## Films with (11-20) faces: calculated electron affinity, band gap and ionisation energy

The electron affinity, band gap and ionisation energy given here for 8 films with (11-20) faces are results of SCAN calculations run in VASP 6.6.1. The crystal structures had been relaxed beforehand with a different method, PBEsol.

<table>
<tr><th>crystal</th><th>crystal structure</th><th>film</th><th>electron affinity (eV)</th><th>band gap (eV)</th><th>ionisation energy (eV)</th></tr>
<tr><td>AlGaIn2N4(11-20)</td><td>R3m</td><td>8.3 Å</td><td>4.498</td><td>0.9</td><td>5.37</td></tr>
<tr><td>BiP(11-20)</td><td>R3m</td><td>12.2 Å</td><td>4.389</td><td>0.2</td><td>4.62</td></tr>
<tr><td>AlGaInSb3(11-20)</td><td>P3m1</td><td>8.9 Å</td><td>3.994</td><td>0.8</td><td>4.81</td></tr>
<tr><td>Zn2Cd3Se2S3(11-20)</td><td>R3m</td><td>6.1 Å</td><td>3.837</td><td>2.2</td><td>6.04</td></tr>
<tr><td>Al4C3(11-20)</td><td>R-3m</td><td>8.3 Å</td><td>3.767</td><td>1.2</td><td>4.92</td></tr>
<tr><td>Al2GaInP4(11-20)</td><td>P3m1</td><td>3.9 Å</td><td>3.756</td><td>2.3</td><td>6.07</td></tr>
<tr><td>CdTe(11-20)</td><td>wurtzite</td><td>11.5 Å</td><td>3.744</td><td>1.8</td><td>5.55</td></tr>
<tr><td>BeO(11-20)</td><td>wurtzite</td><td>5.4 Å</td><td>1.107</td><td>6.6</td><td>7.71</td></tr>
</table>

Of all entries, BeO(11-20) has the highest ionisation energy (7.71 eV) and BiP(11-20) the lowest ionisation energy (4.62 eV). As a tendency, the ionisation energy increases with the band gap. Al4C3(11-20) and AlGaIn2N4(11-20) are one exception to this tendency: Al4C3(11-20) has the larger band gap (1.2 eV against 0.9 eV), yet its ionisation energy is lower (4.92 eV against 5.37 eV).